## On the mean nearest-neighbour distance, minimum direct gap and density of crystals that contain silicon

In this section we turn to 6 crystals that contain silicon, whose mean nearest-neighbour distance, minimum direct gap and density were calculated with BLYP using Quantum ESPRESSO and are set out in the table below. The mean atomic mass is listed alongside the calculated values, although it follows simply from the composition given by the formula.

| crystal | structure | mean atomic mass (u) | mean nearest-neighbour distance (Å) | minimum direct gap (eV) | density (g/cm³) |
|---|---|---|---|---|---|
| SiO2 | P6_322 | 20.03 | 1.6271 | 5.426 | 1.99 |
| SiC | P6_3mc | 20.05 | 1.9121 | 3.159 | 3.09 |
| ZrSiO4 | Cmmm | 30.55 | 1.8820 | 1.482 | 4.69 |
| SiGeO4 | Cmmm | 27.45 | 1.8392 | 2.410 | 4.99 |
| SnSiO4 | Cmmm | 35.13 | 1.8695 | 1.587 | 5.56 |
| HfSiO4 | Cmmm | 45.10 | 1.8787 | 1.923 | 7.01 |

Of the crystals listed, SiO2 has the largest minimum direct gap, 5.426 eV, and ZrSiO4 the smallest, at 1.482 eV. The minimum direct gap broadly moves against the mean atomic mass, so that crystals whose mean atomic mass is higher tend to have a minimum direct gap that is smaller. Compare HfSiO4 and ZrSiO4. Although the mean atomic mass of HfSiO4 is higher (45.10 u against 30.55 u), its minimum direct gap (1.923 eV) is larger than the 1.482 eV of ZrSiO4. With respect to mean atomic mass, SiO2 and SiC are almost alike, at 20.03 u and 20.05 u, yet the minimum direct gap is 5.426 eV for the one and 3.159 eV for the other.